Overview of minimum direct gaps in crystals that contain germanium

The following 7 crystals that contain germanium were calculated with evGW0@r2SCAN in VASP. The table gives their minimum direct gaps. The crystal structures were relaxed with HSE06 before these calculations. The mean atomic mass is not a calculated result but follows directly from the formula.

```
crystal           mean atomic mass (u)  minimum direct gap (eV)
Ge2Bi2Te5 (Cm)                   133.5                      0.6
Ge2Bi2S5 (Cm)                     80.4                      1.0
Ag2GeS3 (Cmc2_1)                  64.1                      2.0
Cd4SiGeO8 (P2/m)                  48.5                      2.3
ZnGeS3 (R-3)                      46.8                      2.4
ZnGeO3 (R-3)                      37.2                      5.3
Zr2TiGeO8 (Cmm2)                  35.9                      4.3
```

Crystals with a higher mean atomic mass tend to have a smaller minimum direct gap, though not without exception. Compare ZnGeO3 and Zr2TiGeO8: the mean atomic mass is 37.2 u for ZnGeO3 and 35.9 u for Zr2TiGeO8, so ZnGeO3 has the higher mean atomic mass. Its minimum direct gap is nevertheless larger, at 5.3 eV against 4.3 eV. ZnGeO3 shows the largest minimum direct gap in the table (5.3 eV). The smallest minimum direct gap belongs to Ge2Bi2Te5 (0.6 eV). A mean minimum direct gap of 4.0 eV is found for the 3 crystals that contain oxygen. The other crystals average 1.5 eV.